## Table of maximum gap near the Fermi level and change in volume per atom for point defects in crystals that contain oxygen

For this report I calculated the maximum gap near the Fermi level and change in volume per atom of 12 point defects in crystals that contain oxygen with PBEsol, using the unnamed code, and the results are collected in the table.

```
crystal     crystal structure                      defect  max. gap near the Fermi level (eV)  change in volume (%)
Li2O                     Pnma  Se-doped, cell of 48 atoms                               4.869                 7.977
ZnGeO3                    R3c  Se-doped, cell of 40 atoms                               0.742                 5.062
InO                    I4/mmm                    5.56% Pb                               0.230                 2.110
Ca2Ga2O5                 Ima2                    12.5% Cd                               2.440                 1.893
K2TaNbO6                   Pm  Zr-doped, cell of 40 atoms                               2.042                 1.605
SrTi2PbO6                Pmm2  Sn-doped, cell of 40 atoms                               2.305                 1.480
Os3Sn15O14                 Cm   N-doped, cell of 32 atoms                               1.464                 0.064
MgZn5O6                  P3m1  Al-doped, cell of 36 atoms                               0.843                −0.006
BaTiO3                    R3m  Mg-doped, cell of 45 atoms                               2.377                −0.765
GeO2                     Pbcn  Ni-doped, cell of 24 atoms                               0.938                −0.803
KNbO3                     R3m  Ir-doped, cell of 45 atoms                               1.194                −2.028
AgMo2BiO8                 I-4   V-doped, cell of 24 atoms                               2.159                −2.738
```

At the top of the range for maximum gap near the Fermi level is Se-doped Li2O with 4.869 eV, and at the bottom is InO with 5.56% Pb with 0.230 eV. As far as this table shows, the change in volume per atom does not follow the maximum gap near the Fermi level in any obvious way.